# Calculated band gaps for crystals that contain antimony

For 10 crystals that contain antimony, band gaps were computed at the PBEsol0 level with PySCF, as listed below. Before the calculations, each structure was relaxed using PBEsol. The mean atomic mass is not a calculated result. It follows from the formula.

```
crystal          structure  band gap (eV)  mean atomic mass (u)
VFeSb         half-Heusler           2.07                  76.2
Al2SbAs              P-4m2           2.00                  62.7
B2SbP                P-4m2           1.94                  43.6
InAlSb2              P-4m2           1.86                  96.3
Al2SbAs                R3m           1.68                  62.7
Al2Ga2Sb3As             Pm           1.66                  79.2
Al2GaInSb3As            Pm           1.30                  84.8
InSb           zinc blende           0.73                 118.3
In4SbAs3              P3m1           0.72                 100.7
Ga2In2SbAs2P            Pm           0.43                  84.0
```

The band gap is largest for VFeSb at 2.07 eV and smallest for Ga2In2SbAs2P at 0.43 eV. Crystals with a larger band gap mostly have a lower mean atomic mass. The trend breaks for VFeSb and B2SbP. Although the band gap of VFeSb is larger, at 2.07 eV against 1.94 eV, its mean atomic mass of 76.2 u is higher than the 43.6 u of B2SbP. 5 entries contain indium. Their band gap averages 1.01 eV, compared with 1.87 eV for the others.